# Exercise: comparing surface energy and mean nearest-neighbour distance across films with (10-10) faces

The table below lists the surface energy and mean nearest-neighbour distance of 11 films with (10-10) faces, all calculated with SevenNet-0 in SevenNet.

```
crystal            crystal structure    film  surface energy (J/m²)  mean nearest-neighbour distance (Å)
NiRu(10-10)                     R-3m   6.0 Å                  2.350                                 2.48
Al4NiIr2Ru(10-10)               R-3m   6.0 Å                  2.200                                 2.46
ZrRu2(10-10)                P6_3/mmc   8.9 Å                  2.003                                 2.65
TiCoGe(10-10)                  P-62m  10.5 Å                  1.937                                 2.45
WN(10-10)                   wurtzite   5.0 Å                  1.258                                 1.94
NiPd(10-10)                    P-3m1   9.3 Å                  1.143                                 2.48
TiMoN2(10-10)                  P-3m1   4.9 Å                  1.136                                 2.04
MgAl(10-10)                     R-3m  14.0 Å                  0.537                                 2.87
Li5Mg(10-10)                   P-62m   4.6 Å                  0.399                                 3.05
CaMg2(10-10)                P6_3/mmc  16.1 Å                  0.396                                 3.24
AlInS3(10-10)                    R-3   3.7 Å                  0.076                                 2.34
```

If we sort the crystals by surface energy, the mean nearest-neighbour distance goes up and down without a clear pattern. Averaged over the 3 crystals that contain ruthenium, the surface energy is 2.184 J/m², against 0.860 J/m² for the remaining crystals. Looking down the surface energy column, the largest value belongs to NiRu(10-10) (2.350 J/m²) and the smallest to AlInS3(10-10) (0.076 J/m²).